We calculated the volume per atom and density of 20 crystals of space group Pm at the PET-MAD-S 1.6 level with UPET. The values are listed in the table below. We note that the mean atomic mass follows from the composition and was not computed.

```
crystal        volume per atom (Å³)  density (g/cm³)  mean atomic mass (u)
Bi4Se3SI4                      34.4            6.488                   134
Al3InSb4                       30.8            4.603                    85
ZnHg3TeSe2S                    28.3            7.217                   123
Zn5Hg3Se8                      25.2            6.426                    98
ZnBeCd2Se4                     24.1            5.288                    77
AlGa2BP4                       18.0            3.470                    38
ScTaAlAs                       17.5            7.797                    82
ZrTaSiGe                       16.8            9.202                    93
ZrHfTi2Si2Ge2                  16.7            7.057                    71
AlCuAg4                        16.0            9.056                    87
Ti3PdSi4                       14.9            5.059                    45
Ti4Pd3PtSi8                    14.6            6.596                    58
NiIrSiGe                       13.8           10.588                    88
TaSbO5                         13.7            6.622                    55
ZrMoO5                         13.6            4.658                    38
Ni5Pt2IrSi8                    13.0            8.764                    69
HfSi2Ge3N8                     12.3            5.423                    40
Si2Ge3SnN8                     12.3            4.881                    36
ScAl2GaN4                      11.6            4.015                    28
ZrSi5N8                        11.5            3.551                    25
```

- As a rule, though not in every case, the mean atomic mass is higher for crystals whose volume per atom is larger.
- A comparison of AlGa2BP4 and NiIrSiGe runs against this tendency. AlGa2BP4 has the larger volume per atom of the two (18.0 Å³ against 13.8 Å³), while its mean atomic mass (38 u) is lower than that of NiIrSiGe (88 u).
- Taking the 4 entries that contain selenium separately, we obtain a mean volume per atom of 28.0 Å³, against 15.4 Å³ for the rest of the table.
- Across the table, the volume per atom is largest for Bi4Se3SI4 (34.4 Å³) and smallest for ZrSi5N8 (11.5 Å³).